**Crystals of space group Fm-3m that contain oxygen and their calculated band gap and maximum atomic spin moment**

For 6 crystals of space group Fm-3m that contain oxygen we calculated the band gap and maximum atomic spin moment with LDA in VASP 6.6.1, and the table collects the results. One thing to keep in mind is that the structures were relaxed with PBEsol before these calculations were done.

```
crystal    band gap (eV)  max. spin moment of an atom (μB)
Sr2NiWO6             0.5                             1.543
Sr2NiMoO6            0.3                             1.523
MnCd2SiO6            0.2                             2.462
Ba2FePbO6            0.0                             2.547
Cd2MoSiO6            0.0                             0.805
BaSrRu2O6            0.0                             0.665
```

Knowing the maximum atomic spin moment of a crystal here doesn't let you guess its band gap. There is no clear pattern between them. The 3 crystals that contain strontium have a mean band gap of 0.3 eV. For the rest, the mean is 0.1 eV.